## Minimum direct gap, ionisation energy and electron affinity for films that contain copper, as calculated

The table below lists the minimum direct gap, ionisation energy and electron affinity of 7 films that contain copper, all calculated with r2SCAN+D4 in the unnamed plane-wave code.

| crystal | crystal structure | film | minimum direct gap (eV) | ionisation energy (eV) | electron affinity (eV) |
|---|---|---|---|---|---|
| Ba2Cu2O3(100) | C2/m | 19.4 Å | 2.26 | 3.462 | 1.35 |
| CaCu2S2(11-20) | P-3m1 | 3.8 Å | 1.76 | 4.093 | 2.33 |
| Cu2SiS3(110) | Cmc2_1 | 5.4 Å | 1.31 | 5.502 | 4.55 |
| GaCuO2(11-20) | R-3m | 7.4 Å | 0.93 | 4.666 | 3.74 |
| Li4CuAgSb2(11-20) | R3m | 4.6 Å | 0.56 | 3.223 | 2.66 |
| LaCuO2(10-10) | R-3m | 6.7 Å | 0.38 | 3.837 | 3.48 |
| In2CuAsSe2(100) | I-4m2 | 8.4 Å | 0.34 | 4.750 | 4.41 |

On the whole, the ionisation energy is higher where the electron affinity is larger, although this is a tendency and not a strict rule. Li4CuAgSb2(11-20) and Ba2Cu2O3(100) go against this. Although Li4CuAgSb2(11-20) has the larger electron affinity of the two (2.66 eV and 1.35 eV), its ionisation energy of 3.223 eV is lower than the 3.462 eV of Ba2Cu2O3(100). Of all the crystals in the table, Cu2SiS3(110) has the highest ionisation energy, 5.502 eV, and Li4CuAgSb2(11-20) the lowest, 3.223 eV.